**Selenium-doped crystals: distance to the site's neighbours, substitution energy and change in volume per atom**

The table below lists the distance to the site's neighbours, substitution energy and change in volume per atom of 14 selenium-doped crystals. All values were calculated with MACE-MPA-0 using MACE.

```
crystal,crystal structure,defect,mean distance to neighbours (Å),substitution energy (eV),change in volume (%)
AlGaInSb3,Pmm2,"Se-doped, cell of 24 atoms",2.63,-0.4,-1.58
AlH6ClO4,C2/c,"Se-doped, cell of 48 atoms",2.34,2.9,-0.46
Li3P,P6_3/mmc,"Se-doped, cell of 24 atoms",2.71,-1.1,0.19
Ga7Sb3As4,R3,"Se-doped, cell of 28 atoms",2.62,-0.1,0.74
GaInP2,Cm,"Se-doped, cell of 36 atoms",2.54,0.0,1.04
Sn4As3P,Pm-3m,"Se-doped, cell of 32 atoms",2.98,-1.0,1.42
LiCl,wurtzite,"Se-doped, cell of 36 atoms",2.48,3.3,1.47
TaNbCN,P3m1,"Se-doped, cell of 36 atoms",2.44,2.9,2.99
Hf4C3N,Pm-3m,"Se-doped, cell of 32 atoms",2.50,1.9,3.08
Ca2Ta2O7,Fd-3m,"Se-doped, cell of 44 atoms",2.46,6.3,3.55
AlIn5N6,P3m1,"Se-doped, cell of 36 atoms",2.61,0.4,3.63
SiO2,C2/c,"Se-doped, cell of 24 atoms",1.85,8.4,3.83
Ga4P3N,P-43m,"Se-doped, cell of 32 atoms",2.60,-1.8,4.01
HfSiO,P4/nmm,"Se-doped, cell of 24 atoms",2.60,4.5,8.10
```

If we compare the distance to the site's neighbours with the substitution energy, we see a general tendency for a larger distance to the site's neighbours to come with a lower substitution energy. We should not read too much into this tendency. For Se-doped AlGaInSb3 the distance to the site's neighbours is 2.63 Å and for Se-doped Ga4P3N it is 2.60 Å, so Se-doped AlGaInSb3 has the larger distance to the site's neighbours. Its substitution energy, however, is higher, at -0.4 eV against -1.8 eV. The same kind of exception appears for Se-doped HfSiO and Se-doped AlH6ClO4. Although the distance to the site's neighbours of Se-doped HfSiO (2.60 Å) is larger than that of Se-doped AlH6ClO4 (2.34 Å), the substitution energy of Se-doped HfSiO (4.5 eV) is higher than that of Se-doped AlH6ClO4 (2.9 eV). If we take the 4 crystals that contain oxygen, their mean substitution energy is 5.5 eV. For the remaining crystals it is 0.4 eV. The substitution energy ranges from -1.8 eV for Se-doped Ga4P3N to 8.4 eV for Se-doped SiO2. All defects here carry no charge. Their energies are given for atoms exchanged with the pure elements.